Below are 9 films with (001) faces with their work function and density of states near the Fermi level. The values were calculated with PBE, using CP2K.

| crystal | crystal structure | film | work function (eV) | DOS within 0.2 eV of the Fermi level (states/eV per atom) |
|---|---|---|---|---|
| Tc(001) | fcc | 21.3 Å | 4.6 | 1.151 |
| LaC2(001) | I4/mmm | 13.1 Å | 3.9 | 0.322 |
| Ti2Sb(001) | – | 12 Å, Sb at the surface | 4.3 | 1.046 |
| NbW(001) | Cmme | 9.2 Å | 4.5 | 0.722 |
| FeB(001) | – | 7 Å, B at the surface | 5.0 | 0.745 |
| NiCu4(001) | C2/m | 16.3 Å | 4.5 | 0.487 |
| BaSn(001) | Cmcm | 7.1 Å | 2.8 | 1.042 |
| Ni2SiGe(001) | P2_1 | 4.7 Å | 4.4 | 0.412 |
| Ti(001) | – | 12 Å, Ti at the surface | 4.0 | 2.111 |

Across these crystals, the density of states near the Fermi level says little about the work function. With densities of states near the Fermi level of 1.046 states/eV per atom and 1.042 states/eV per atom, Ti2Sb(001) and BaSn(001) are close in density of states near the Fermi level, yet their work functions of 4.3 eV and 2.8 eV are not.